**A table of minimum direct gap and ionisation energy for films with (11-20) faces**

We used SIESTA with PBEsol+D3(BJ) to calculate the minimum direct gap and ionisation energy of 9 films with (11-20) faces. The table shows what came out. We did not relax the structures in this step. They had already been relaxed with PBE.

| crystal | crystal structure | film | minimum direct gap (eV) | ionisation energy (eV) |
|---|---|---|---|---|
| AlInAs2(11-20) | R3m | 6.3 Å | 0.6 | 5.13 |
| B2SbAs(11-20) | P3m1 | 3.6 Å | 1.1 | 5.20 |
| In5As2P3(11-20) | R3m | 8.6 Å | 1.1 | 5.03 |
| GaInAsP(11-20) | R3m | 8.3 Å | 1.3 | 5.06 |
| ZnSiN2(11-20) | R3m | 6.2 Å | 1.5 | 5.68 |
| MgZn3O4(11-20) | P3m1 | 8.2 Å | 1.8 | 5.85 |
| CdHgTeSe(11-20) | P3m1 | 4.5 Å | 2.1 | 5.52 |
| ZnS(11-20) | R3m | 5.8 Å | 3.0 | 6.05 |
| LiAlO2(11-20) | R-3m | 8.5 Å | 3.6 | 5.94 |

When we compare the minimum direct gap with the ionisation energy, we see that a larger minimum direct gap usually comes with a higher ionisation energy. One case that goes against this is In5As2P3(11-20) compared with AlInAs2(11-20). With a minimum direct gap of 1.1 eV against 0.6 eV, In5As2P3(11-20) has the larger minimum direct gap, but its ionisation energy of 5.03 eV is lower than the 5.13 eV of AlInAs2(11-20).

The ionisation energy ranges from 5.03 eV for In5As2P3(11-20) up to 6.05 eV for ZnS(11-20). On average, the ionisation energy is 5.11 eV for the 4 crystals that contain arsenic and 5.81 eV for the rest.